Point defects in crystals that contain selenium: change in volume per atom, distance to the site's neighbours and substitution energy

The data set covers 12 point defects in crystals that contain selenium. For each of them the table gives the change in volume per atom, distance to the site's neighbours and substitution energy, calculated with PET-MAD-S 1.6+D3(BJ) in UPET 0.3.1.

| crystal | crystal structure | defect | change in volume (%) | mean distance to neighbours (Å) | substitution energy (eV) |
|---|---|---|---|---|---|
| Ga3AgAs2Se2 | P-4m2 | Pb-doped, cell of 32 atoms | 2.48 | 2.76 | 1.609 |
| MoSeS | R3m | Br-doped, −3% biaxial strain in the (0001) plane, cell of 36 atoms | 0.91 | 2.57 | 1.021 |
| Cd6SeS5 | Cm | In-doped, cell of 36 atoms | 0.02 | 2.54 | 0.111 |
| CdCu2SnSe4 | I-42m | As-doped, cell of 32 atoms | -0.26 | 2.45 | 1.074 |
| Mo4Te3Se5 | P3m1 | As-doped, cell of 36 atoms | -0.33 | 2.53 | 0.890 |
| Mo4Se7S | P3m1 | Cl-doped, cell of 36 atoms | -0.66 | 2.50 | -0.033 |
| ZrHfSeS3 | P3m1 | Cl-doped, cell of 24 atoms | -0.87 | 2.68 | -1.119 |
| GaIn3Te2Se2 | P3m1 | Al-doped, cell of 32 atoms | -1.00 | 2.53 | -0.118 |
| ZrHfSe2S2 | P-3m1 | As-doped, cell of 24 atoms | -1.02 | 2.62 | 2.177 |
| MgCd4Te2Se3 | Cm | Ga-doped, cell of 30 atoms | -1.06 | 2.51 | 0.664 |
| Zr2TiSe4S2 | P3m1 | Nb-doped, cell of 36 atoms | -1.42 | 2.60 | 1.835 |
| Bi2Sb2Te5Se | P-1 | Mg-doped, cell of 30 atoms | -1.88 | 2.95 | -1.452 |

The change in volume per atom is largest for Pb-doped Ga3AgAs2Se2, at 2.48 %, and smallest for Mg-doped Bi2Sb2Te5Se, at -1.88 %. The change in volume per atom and the substitution energy do not follow each other in any clear way here.

All defects I list are neutral. Their energies assume that atoms are exchanged with the pure elements.